For 13 sulfur vacancies in crystals that contain sulfur, the gap between filled and empty levels and maximum shift of a host atom given in the table were obtained from r2SCAN+D3(BJ) calculations performed with VASP 6.6.1.

| crystal | crystal structure | defect | gap between filled and empty levels (eV) | max. shift of a host atom (Å) |
|---|---|---|---|---|
| Hf2Sn2Se5S3 | Pm | S vacancy (site 3 of 3), cell of 23 atoms | 0.000 | 0.45 |
| Hf3TiS8 | P2/m | S vacancy (site 1 of 4), cell of 23 atoms | 0.000 | 0.11 |
| Mo4Te3S5 | Cm | S vacancy (site 5 of 5), cell of 23 atoms | 0.000 | 0.12 |
| Mo4Se5S3 | P3m1 | S vacancy (site 3 of 3), cell of 35 atoms | 0.000 | 0.12 |
| MoSeS | P-6m2 | S vacancy, cell of 23 atoms | 0.098 | 0.06 |
| PtSnSe2S2 | P3m1 | S vacancy (next to 3 Pt), cell of 23 atoms | 0.140 | 0.09 |
| PtS2 | CdI2 type | S vacancy, cell of 26 atoms | 0.254 | 0.07 |
| Mo4SeS7 | P3m1 | S vacancy (site 5 of 7), cell of 35 atoms | 0.291 | 0.08 |
| WMo3Se2S6 | Pmm2 | S vacancy (next to 1 Mo and 2 W), cell of 23 atoms | 0.338 | 0.05 |
| Ga2SeS | P-6m2 | S vacancy, cell of 31 atoms | 0.559 | 0.13 |
| PtSnS4 | P-3m1 | S vacancy (next to 3 Pt), cell of 23 atoms | 0.634 | 0.04 |
| W2Se3S | C2/m | S vacancy, cell of 23 atoms | 0.643 | 0.11 |
| HfSn2SeS5 | P3m1 | S vacancy (site 2 of 5), cell of 35 atoms | 0.887 | 0.68 |

No systematic connection between the gap between filled and empty levels and the maximum shift of a host atom is apparent in these data. The maximum shift of a host atom ranges from 0.04 Å for the S vacancy in PtSnS4 to 0.68 Å for the S vacancy in HfSn2SeS5. The 3 crystals that contain hafnium have a mean maximum shift of a host atom of 0.41 Å, while the remaining ones average 0.09 Å.